Substitution energy, maximum gap near the Fermi level and maximum atomic spin moment of point defects in crystals that contain barium: calculated values

The table below lists the substitution energy, maximum gap near the Fermi level and maximum atomic spin moment of 7 point defects in crystals that contain barium. All values were calculated with r2SCAN in the unnamed plane-wave code.

```
crystal    crystal structure                      defect  substitution energy (eV)  max. gap near the Fermi level (eV)  max. spin moment of an atom (μB)
BaGeB2O6                 R-3   P-doped, cell of 40 atoms                      6.93                                1.90                              0.31
Ba2LaNbO6               C2/m   P-doped, cell of 40 atoms                      6.68                                1.44                              0.50
BaWO4                 I4_1/a  Rb-doped, cell of 24 atoms                      5.95                                5.13                              0.10
BaTiO3                   R3m  Rb-doped, cell of 45 atoms                      5.18                                2.80                              0.04
BaSi2                   Pnma  Fe-doped, cell of 48 atoms                      2.68                                0.46                              2.98
BaMoO4                I4_1/a  Ti-doped, cell of 24 atoms                      2.47                                3.29                              0.69
BaCu2O2             I4_1/amd  Co-doped, cell of 30 atoms                      0.30                                1.02                              1.80
```

The values of the maximum gap near the Fermi level span the interval between 0.46 eV, found for Fe-doped BaSi2, and 5.13 eV, found for Rb-doped BaWO4. Crystals with a larger maximum gap near the Fermi level generally have a smaller maximum atomic spin moment, although the relation is not strict. One deviation concerns Ti-doped BaMoO4 and P-doped BaGeB2O6. The maximum gap near the Fermi level is larger for Ti-doped BaMoO4, at 3.29 eV against 1.90 eV, but the maximum atomic spin moment of Ti-doped BaMoO4, 0.69 μB, is larger than that of P-doped BaGeB2O6, 0.31 μB.